# Results for films with (110) faces that contain carbon: surface energy, density of states near the Fermi level and work function

This page gives calculated surface energy, density of states near the Fermi level and work function for 9 films with (110) faces that contain carbon. The calculations were done in GPAW at the r2SCAN level.

| crystal | crystal structure | film | surface energy (J/m²) | DOS within 0.2 eV of the Fermi level (states/eV per atom) | work function (eV) |
|---|---|---|---|---|---|
| LaC2(110) | I4/mmm | 5.5 Å | 0.663 | 0.276 | 2.080 |
| ZrTi2CN2(110) | I4/mmm | 8.8 Å | 1.216 | 0.286 | 2.869 |
| ZrTiCN(110) | P4/mmm | 11.2 Å | 1.351 | 0.354 | 3.026 |
| TiVCN(110) | P4/mmm | 8.3 Å | 1.405 | 0.584 | 3.596 |
| Si3C(110) | Imm2 | 9.7 Å | 1.575 | 0.148 | 4.674 |
| Ge3C2(110) | Imm2 | 4.9 Å | 1.780 | 0.314 | 4.676 |
| HfNbC2(110) | P4/mmm | 4.5 Å | 1.798 | 0.290 | 3.127 |
| Mo6C5(110) | C2/m | 13.2 Å | 1.823 | 0.409 | 3.909 |
| TaC(110) | zinc blende | 17.0 Å | 2.386 | 0.321 | 4.115 |

On the whole, the work function and the surface energy go up together: a larger work function tends to come with a higher surface energy. Si3C(110) and HfNbC2(110) go the other way. Although the work function of Si3C(110) (4.674 eV) is larger than that of HfNbC2(110) (3.127 eV), the surface energy of Si3C(110) (1.575 J/m²) is lower than that of HfNbC2(110) (1.798 J/m²). The highest surface energy in the table belongs to TaC(110) (2.386 J/m²), the lowest surface energy to LaC2(110) (0.663 J/m²).